The table lists minimum direct gap and electron affinity for 7 films that contain antimony. All values were calculated with PBE in VASP.

```
crystal             crystal structure   film  minimum direct gap (eV)  electron affinity (eV)
Sb4Te3Se3(010)                   C2/m  6.2 Å                      0.2                     4.6
Al3In2Sb5(11-20)                  R3m  6.8 Å                      0.4                     4.6
BiSb(11-20)                       R3m  6.7 Å                      0.6                     4.3
SrZn2Sb2(11-20)                 P-3m1  6.8 Å                      0.6                     3.2
Al4GaSb2As3(11-20)                R3m  8.4 Å                      1.2                     4.1
Al4GaSb5(11-20)                   R3m  4.4 Å                      1.5                     3.7
Ga2InSbAs2(11-20)                P3m1  4.3 Å                      1.5                     3.8
```

A larger minimum direct gap mostly goes with a smaller electron affinity here. Against this trend, the electron affinity of Ga2InSbAs2(11-20) (3.8 eV) is larger than that of SrZn2Sb2(11-20) (3.2 eV), even though the minimum direct gap of Ga2InSbAs2(11-20) (1.5 eV) is larger than that of SrZn2Sb2(11-20) (0.6 eV).